## Density, Young's modulus and elastic constant C13 for crystals of space group P-4m2

The table lists density, Young's modulus and elastic constant C13 for 10 crystals of space group P-4m2, calculated with PET-OMat-S in UPET 0.3.1.

| crystal | density (g/cm³) | Young's modulus (GPa) | C13 (GPa) |
|---|---|---|---|
| TaPt2Mo5 | 13.7 | 205 | 159.3 |
| Fe3Pd3Pt2 | 12.7 | 163 | 109.7 |
| ZrHf2WO8 | 9.5 | 247 | 60.3 |
| In2Co3Ni3C2 | 8.8 | 177 | 133.4 |
| Hf2CoNi3Si4 | 8.7 | 195 | 151.8 |
| Ga2FeMoGe2 | 7.5 | 98 | 88.3 |
| AlGa7Sb8 | 5.1 | 73 | 32.0 |
| AlInAs2 | 4.6 | 79 | 42.9 |
| Ti3C2F | 4.5 | 135 | 78.8 |
| Si14GePb | 3.2 | 127 | 52.2 |

The highest density belongs to TaPt2Mo5, at 13.7 g/cm³. The lowest belongs to Si14GePb, at 3.2 g/cm³. Young's modulus and density tend to rise together: where Young's modulus is higher, density is mostly higher. Si14GePb and AlGa7Sb8 depart from this. The Young's modulus of Si14GePb is higher (127 GPa against 73 GPa), but its density is lower (3.2 g/cm³ against 5.1 g/cm³).